Calculated mean nearest-neighbour distance and density of states near the Fermi level of films that contain tantalum

Using the unnamed code at the PBE level, the mean nearest-neighbour distance and density of states near the Fermi level were worked out for 8 films that contain tantalum, as the table shows.

```
crystal          crystal structure                    film  mean nearest-neighbour distance (Å)  DOS within 0.2 eV of the Fermi level (states/eV per atom)
Ta4NbC5(100)                  C2/m                   9.1 Å                               2.1116                                                      0.308
TaN(11-20)                       –  7 Å, Ta at the surface                               2.1503                                                      0.542
Ta3Nb2N5(11-20)                  –  7 Å, Nb at the surface                               2.1541                                                      0.532
TaNbC2(10-10)                    –   8 Å, C at the surface                               2.1938                                                      0.378
TaSi2(0001)                 P6_222                  13.2 Å                               2.5899                                                      0.656
TaWSi2GeSn(100)                  –  8 Å, Sn at the surface                               2.6604                                                      0.578
TiTaAl8(110)                  P2/m                  10.2 Å                               2.7023                                                      0.671
YTaGa6(100)                   I4mm                   6.0 Å                               2.8001                                                      0.719
```

Where the mean nearest-neighbour distance was larger, the density of states near the Fermi level was usually higher too. Not every pair followed this tendency. TaNbC2(10-10) had the larger mean nearest-neighbour distance (2.1938 Å against 2.1503 Å for TaN(11-20)), yet its density of states near the Fermi level was lower: 0.378 states/eV per atom against 0.542 states/eV per atom. The largest mean nearest-neighbour distance belonged to YTaGa6(100) (2.8001 Å), the smallest to Ta4NbC5(100) (2.1116 Å).